### Computed volume per atom, shear modulus and elastic constant C33 for a set of crystals of two elements

Using MACE-MPA-0 calculations run in MACE, the volume per atom, shear modulus and elastic constant C33 were determined for 15 crystals of two elements. The results are shown below.

| crystal | structure | volume per atom (Å³) | shear modulus (GPa) | C33 (GPa) |
|---|---|---|---|---|
| IrO2 | rutile | 11.1 | 81.3 | 480.1 |
| TiO2 | P4_2/mnm | 10.7 | 103.6 | 436.9 |
| NbSi2 | I4/mmm | 14.7 | 101.1 | 429.4 |
| NbS | I4_1md | 15.5 | 87.8 | 352.8 |
| FeGe2 | P4/mmm | 14.5 | 63.7 | 289.2 |
| Mn5Fe3 | I4/mmm | 10.8 | 91.0 | 264.9 |
| Fe7Ni2 | P-31m | 11.7 | 30.0 | 262.4 |
| Al5Ni2 | R-3m | 14.2 | 37.0 | 219.1 |
| FeCu | I4_1/amd | 11.9 | 55.5 | 189.7 |
| LuAl3 | P6_3/mmc | 18.7 | 31.1 | 144.8 |
| Ag4Mo | I4/m | 17.5 | 36.1 | 133.9 |
| Si9Ge | I-4m2 | 20.7 | 47.9 | 126.5 |
| GeSn4 | R-3m | 33.2 | 10.4 | 55.9 |
| PtBi2 | I4/mmm | 25.8 | 8.5 | 42.7 |
| MgCl2 | I-42d | 33.5 | 3.6 | 11.9 |

The shear modulus and the elastic constant C33 broadly rise together. Where the shear modulus is higher, the elastic constant C33 is usually higher too. Comparing Si9Ge with Fe7Ni2 shows a departure from the tendency: Si9Ge has the higher shear modulus (47.9 GPa versus 30.0 GPa) but the lower elastic constant C33 (126.5 GPa versus 262.4 GPa). Of the crystals listed, IrO2 has the highest elastic constant C33 (480.1 GPa), while the lowest elastic constant C33 belongs to MgCl2 (11.9 GPa).